Computed minimum direct gaps for a set of crystals of space group R-3m

We start with 8 crystals of space group R-3m. Their minimum direct gaps were calculated with LAK in VASP 6.6.1, and the table shows the results. Keep in mind that a different method, PBEsol, was used to relax the crystal structures before these calculations were done. The mean atomic mass was not obtained from the calculations but simply worked out from each formula.

```
crystal         minimum direct gap (eV)  mean atomic mass (u)
Y2Sc3N5                           1.254                    38
NaBiTe2                           1.844                   122
Sc3AlN4                           2.130                    27
Sc3GaN4                           2.178                    33
Sc3InN4                           2.273                    38
LiCoO2                            2.400                    24
SrZr2Nb2Pb2O12                    2.838                    56
KNaI2O8                           2.937                    37
```

There is no obvious tendency connecting mean atomic mass and minimum direct gap in this table, so one cannot be used to guess the other. For Sc3AlN4 2.130 eV, Sc3GaN4 2.178 eV, Sc3InN4 2.273 eV, where one element is replaced by the next one down the same group, the minimum direct gap goes up at each step.